Results for crystals that contain tin: band gaps

This entry records band gaps of 10 crystals that contain tin. The values were calculated with WC, using Elk 10.4.9. The crystal structures had been relaxed with r2SCAN beforehand. Unlike the other columns, the mean atomic mass followed directly from the formula.

| crystal | structure | mean atomic mass (u) | band gap (eV) |
|---|---|---|---|
| SrSnO3 | cubic perovskite | 50.87 | 1.3 |
| TiSnO3 | cubic perovskite | 42.91 | 1.0 |
| SnO2 | rutile | 50.24 | 0.9 |
| SnC | zinc blende | 65.36 | 0.7 |
| ZrPdSn | half-Heusler | 105.45 | 0.5 |
| HfPdSn | half-Heusler | 134.54 | 0.4 |
| AuSn4 | Ccce | 134.36 | 0.0 |
| AuSn | NiAs type | 157.84 | 0.0 |
| Li2CdSn | P-6m2 | 61.25 | 0.0 |
| LaRhSn3 | I4mm | 119.59 | 0.0 |

In most pairs of crystals, the one with the larger band gap had the lower mean atomic mass. Against this tendency, HfPdSn had a larger band gap than Li2CdSn (0.4 eV and 0.0 eV) but a higher mean atomic mass (134.54 u and 61.25 u).

The band gaps from WC are likely to be smaller than measured band gaps, as is usual for this method.